For 11 point defects in crystals that contain silicon, we calculated the defect formation energy and outward shift of the neighbours with LDA, using GPAW 26.7.0, and collect the results here.

```
crystal    crystal structure                                                                 defect  defect formation energy (eV)  mean outward shift of neighbours (Å)
Si3Ge2C                 P3m1                             Ge vacancy (site 1 of 2), cell of 23 atoms                           1.7                                 -0.47
Si2Ge3C                 P3m1                       C-on-Si antisite (site 1 of 2), cell of 24 atoms                           1.1                                 -0.28
Si3As4                 P-43m                                    As-on-Si antisite, cell of 28 atoms                           0.7                                  0.13
Si2Ge                   P3m1                             Si vacancy (site 8 of 8), cell of 35 atoms                           3.3                                 -0.31
SiGe2Sn                P-4m2                                    Sn-on-Si antisite, cell of 32 atoms                          -0.1                                  0.17
SiGe                      Cm                             Ge vacancy (site 6 of 6), cell of 35 atoms                           2.9                                 -0.32
SiGeSe2S2                 C2                                     S-on-Se antisite, cell of 30 atoms                          -0.4                                 -0.04
Si2GeSn                P-4m2                                    Si-on-Sn antisite, cell of 32 atoms                          -0.3                                 -0.17
Si3Ge3N8                  R3                                           Ge vacancy, cell of 27 atoms                           9.1                                 -0.02
WMoSi3Ge                P4mm  W-on-Si antisite (next to 4 Ge, 4 Mo, 1 Si and 1 W), cell of 24 atoms                           3.7                                  0.02
SiGe7                     R3                                           Si vacancy, cell of 31 atoms                           0.8                                 -0.38
```

No clear link between outward shift of the neighbours and defect formation energy appears in these data. The highest defect formation energy in the table belongs to the Ge vacancy in Si3Ge3N8 (9.1 eV), the lowest to the S-on-Se antisite in SiGeSe2S2 (-0.4 eV). Energies of the defects, all neutral, refer to exchange of atoms with the pure elements.